Computed maximum atomic spin moment and change in volume per atom, point defects in crystals that contain iron

Below are maximum atomic spin moment and change in volume per atom for 10 point defects in crystals that contain iron. All values come from PBE calculations run in VASP.

```
crystal    crystal structure                                           defect  max. spin moment of an atom (μB)  change in volume (%)
YFe3B4O12                R32                       Co-doped, cell of 40 atoms                              4.07                -1.742
ScFe2BiO6                 R3                       Al-doped, cell of 40 atoms                              3.78                -0.906
CdFeO2                  R-3m                                          7.14% N                              3.69                -0.132
Sr2FeO3F              P4/nmm                                          16.7% N                              3.52                -0.278
Fe5CoRh4                P4/m                                         6.67% Pt                              3.15                 1.092
AlFeNiRu               F-43m                       Pt-doped, cell of 32 atoms                              2.92                 0.541
Fe                    I4/mmm  6.25% Ni, +3% biaxial strain in the (001) plane                              2.48                 1.017
AlFe3                  Fm-3m                       In-doped, cell of 32 atoms                              2.41                 2.003
TiFe2               P6_3/mmc                                         4.17% Mo                              1.65                 1.081
FeNiB2                Pmc2_1                                            25% S                              1.54                25.136
```

In general, the change in volume per atom decreases as the maximum atomic spin moment increases, though not in every case. The trend does not always hold. Fe5CoRh4 with 6.67% Pt has a larger maximum atomic spin moment than Fe with 6.25% Ni (3.15 μB against 2.48 μB), yet its change in volume per atom is larger: 1.092 % compared with 1.017 %. At 4.07 μB, the maximum atomic spin moment of Co-doped YFe3B4O12 is the largest in the table. At 1.54 μB, that of FeNiB2 with 25% S is the smallest.